We start from a table of 12 films that contain molybdenum. For each one it gives the work function and density of states near the Fermi level, as calculated with PBEsol in SIESTA. Before these calculations, the structures were relaxed with a different method, PBE.

| crystal | crystal structure | film | work function (eV) | DOS within 0.2 eV of the Fermi level (states/eV per atom) |
|---|---|---|---|---|
| ZrHf2MoC4(010) | C2/m | 4.9 Å | 3.5 | 0.463 |
| MoC(11-20) | WC type | 8.8 Å | 4.0 | 0.464 |
| MoN(11-20) | P6_3/mmc | 4.3 Å | 3.9 | 0.464 |
| AuMo6(111) | – | 13 Å, Au at the surface | 4.4 | 0.699 |
| NbMo6(111) | – | 13 Å, Nb at the surface | 3.1 | 0.935 |
| InMo6(111) | – | 13 Å, In at the surface | 4.3 | 0.899 |
| W2MoSi6(100) | C2/m | 7.9 Å | 4.4 | 0.570 |
| TiMoSi4(110) | F222 | 6.1 Å | 4.1 | 0.597 |
| Nb2WMo(010) | Cmm2 | 6.9 Å | 4.3 | 1.111 |
| WMoN2(100) | Pnnm | 9.9 Å | 4.3 | 0.456 |
| RuMo(11-20) | WC type | 9.7 Å | 4.0 | 1.062 |
| TiMo(010) | Cmmm | 14.0 Å | 4.2 | 1.236 |

Looking down the density of states near the Fermi level column, the largest value belongs to TiMo(010) (1.236 states/eV per atom) and the smallest to WMoN2(100) (0.456 states/eV per atom). For this set, the density of states near the Fermi level and the work function appear to be unrelated. Look at ZrHf2MoC4(010) (density of states near the Fermi level 0.463 states/eV per atom, work function 3.5 eV) and WMoN2(100) (density of states near the Fermi level 0.456 states/eV per atom, work function 4.3 eV): close in the one, clearly apart in the other.